Table of electron affinity, ionisation energy and band gap for films that contain antimony

This table gives calculated electron affinity, ionisation energy and band gap for 12 films that contain antimony. The method is r2SCAN+D4, and the program is VASP. All calculations start from structures that had been relaxed with PBEsol.

| crystal | crystal structure | film | electron affinity (eV) | ionisation energy (eV) | band gap (eV) |
|---|---|---|---|---|---|
| GaIn2SbAs2(11-20) | P3m1 | 6.5 Å | 4.53 | 5.011 | 0.478 |
| B10Sb2P3N5(11-20) | – | 7 Å, Sb at the surface | 3.92 | 4.620 | 0.702 |
| GaInSb2(100) | Pmn2_1 | 8.9 Å | 3.78 | 4.976 | 1.200 |
| Rb3Sb(0001) | P6_3/mmc | 22.3 Å | 1.55 | 2.070 | 0.516 |
| InAlSb2(11-20) | P3m1 | 4.5 Å | 3.72 | 5.387 | 1.671 |
| KCdSb(100) | P4/nmm | 11.9 Å | 2.96 | 3.433 | 0.476 |
| SrZn2Sb2(10-11) | P-3m1 | 6.9 Å | 3.66 | 4.446 | 0.782 |
| In4SbPN2(100) | – | 8 Å, Sb at the surface | 3.99 | 5.261 | 1.269 |
| In2SbAs(110) | – | 9 Å, Sb at the surface | 3.74 | 4.655 | 0.915 |
| BiSb3Te4Se2(010) | Cm | 8.4 Å | 4.10 | 5.019 | 0.921 |
| AlGa4Sb5(11-20) | R3m | 8.7 Å | 3.98 | 4.775 | 0.790 |
| GaIn2Sb3(100) | I-4m2 | 9.0 Å | 3.98 | 4.715 | 0.731 |

In general, the ionisation energy is higher where the band gap is larger, though not in every case. The tendency does not hold for SrZn2Sb2(10-11) and GaIn2SbAs2(11-20). The band gap of SrZn2Sb2(10-11) is larger (0.782 eV against 0.478 eV), but its ionisation energy is lower (4.446 eV against 5.011 eV). The band gap hardly separates GaIn2SbAs2(11-20) from KCdSb(100) (0.478 eV against 0.476 eV). Their ionisation energies, 5.011 eV and 3.433 eV, differ clearly.